**Calculated density and mean nearest-neighbour distance for crystals of three elements**

The table below lists the density and mean nearest-neighbour distance of 13 crystals of three elements, calculated with GFN1-xTB in tblite 0.8.0. The mean atomic mass column is derived from the formula of each crystal, not calculated.

```
crystal    structure  density (g/cm³)  mean atomic mass (u)  mean nearest-neighbour distance (Å)
Ag4Br3Cl       Pm-3m             6.02                  88.3                               2.8993
Be2TeSe        P-4m2             4.83                  56.1                               2.2960
Cu6Br5Cl        P31m             4.73                  68.0                               2.4546
Al2Ga3As5       Imm2             4.59                  63.8                               2.4461
TaSi5Ge6       P-4m2             4.59                  63.1                               2.4449
Si3SnC4         Pmm2             4.46                  31.4                               1.9253
Ga4SbP3         Amm2             4.28                  61.7                               2.4612
GaInP2        Pmc2_1             4.25                  61.6                               2.4525
B6PN5           P31m             3.35                  13.8                               1.6164
B4PN3          P-43m             3.27                  14.5                               1.6675
AlB4P5            Cm             2.73                  22.5                               2.0292
Al3GaP4           Pm             2.63                  34.3                               2.4036
ScB7P8         P-6m2             2.47                  23.0                               1.9105
```

At one end of the density range stands Ag4Br3Cl with 6.02 g/cm³. At the other end stands ScB7P8 with 2.47 g/cm³. In general, the higher the density, the higher the mean atomic mass, although the trend is not strict. The trend does not hold for every pair. B6PN5 has the higher density (3.35 g/cm³ against 2.63 g/cm³), yet its mean atomic mass is lower than that of Al3GaP4 (13.8 u against 34.3 u). Why is Al3GaP4 less dense than B6PN5 despite its heavier atoms? Its atoms take up more room (21.68 Å³ against 6.85 Å³), and density is mean atomic mass over volume per atom.